The table gives calculated values for 7 crystals of space group Cm. It shows the band gap, mean nearest-neighbour distance and lattice parameter c. We used PBEsol in ABINIT for all of them.

\begin{tabular}{lrrr}
\hline
crystal & band gap (eV) & mean nearest-neighbour distance (Å) & c (Å) \\
\hline
Y2ScGaN4 & 0.692 & 2.1704 & 5.787 \\
Al3Ga2InN6 & 2.420 & 1.9199 & 5.171 \\
Al3GaP4 & 1.554 & 2.3651 & 6.681 \\
Al2GaAs2P & 1.311 & 2.3961 & 5.595 \\
Y2HfTiO7 & 4.305 & 1.9369 & 5.373 \\
AlIn3As2P2 & 0.542 & 2.4835 & 7.198 \\
GeSnTe2 & 0.215 & 2.9188 & 7.484 \\
\hline
\end{tabular}

In the table, the band gap ranges from 0.215 eV for GeSnTe2 to 4.305 eV for Y2HfTiO7. So Y2HfTiO7 has the largest band gap and GeSnTe2 the smallest band gap. The lattice parameter c and the band gap tend to move in opposite directions. A crystal with a larger lattice parameter c usually has a smaller band gap. Compare Al3GaP4 with Y2ScGaN4. The lattice parameter c is larger for Al3GaP4 (6.681 Å) than for Y2ScGaN4 (5.787 Å). But the band gap of Al3GaP4 (1.554 eV) is larger than that of Y2ScGaN4 (0.692 eV).